Computed substitution energy, distance to the site's neighbours and density of states near the Fermi level across bismuth-doped crystals

All 6 bismuth-doped crystals in the table were run with PBE+D3(BJ) in the unnamed code, and the columns give substitution energy, distance to the site's neighbours and density of states near the Fermi level.

```
crystal      crystal structure                      defect  substitution energy (eV)  mean distance to neighbours (Å)  DOS within 0.4 eV of the Fermi level (states/eV per atom)
TaMoSe2S2                 P3m1  Bi-doped, cell of 24 atoms                     1.956                            2.890                                                       0.52
NbMoS4                      Cm  Bi-doped, cell of 36 atoms                     1.797                            2.953                                                       0.41
Pt3Se4S2                 P-3m1  Bi-doped, cell of 36 atoms                     1.240                            2.784                                                       0.23
W2Mo2Te5Se3                 Pm  Bi-doped, cell of 24 atoms                     1.046                            2.850                                                       0.38
WMoTe4                  P2_1/m  Bi-doped, cell of 24 atoms                     0.956                            2.856                                                       0.37
W2Te3Se                     Pm  Bi-doped, cell of 24 atoms                     0.939                            2.937                                                       0.33
```

By and large, the density of states near the Fermi level is higher for crystals whose substitution energy is higher. Against the tendency, Bi-doped Pt3Se4S2 and Bi-doped WMoTe4 stand the other way round in density of states near the Fermi level: Bi-doped Pt3Se4S2 has the higher substitution energy (1.240 eV vs. 0.956 eV), but a density of states near the Fermi level of 0.23 states/eV per atom, which is lower than 0.37 states/eV per atom.

Defect energies are for the neutral state, taking the pure elements as the source and sink of atoms.